Formation energy and volume per atom for a set of crystals of three elements

This table gives formation energy and volume per atom for 11 crystals of three elements. None of these values are measured. They come from PBE calculations carried out in VASP 6.6.1.

```
crystal            formation energy (eV/atom)  volume per atom (Å³)
NiAgMo2 (Pmm2)                          0.338                 14.90
Mn2Fe3Ni7 (Pmmm)                       -0.034                 11.51
Hg2TeS (Imma)                          -0.041                 45.20
Y2Cr5Ga9 (I4/mmm)                      -0.169                 16.27
CuAg3O2 (R-3m)                         -0.210                 17.22
InNi6Si6 (P6/mmm)                      -0.264                 12.69
Sn2SeS3 (R-3m)                         -0.368                 25.28
Sc2AlSb3 (P-6m2)                       -0.506                 25.50
YInN2 (P3m1)                           -0.707                 17.15
LiHS (Pmc2_1)                          -0.779                 15.95
YScF6 (P-3m1)                          -3.951                 13.70
```

The formation energy is highest for NiAgMo2 (0.338 eV/atom) and lowest for YScF6 (-3.951 eV/atom). The volume per atom and the formation energy do not appear to be related in any clear way for these crystals.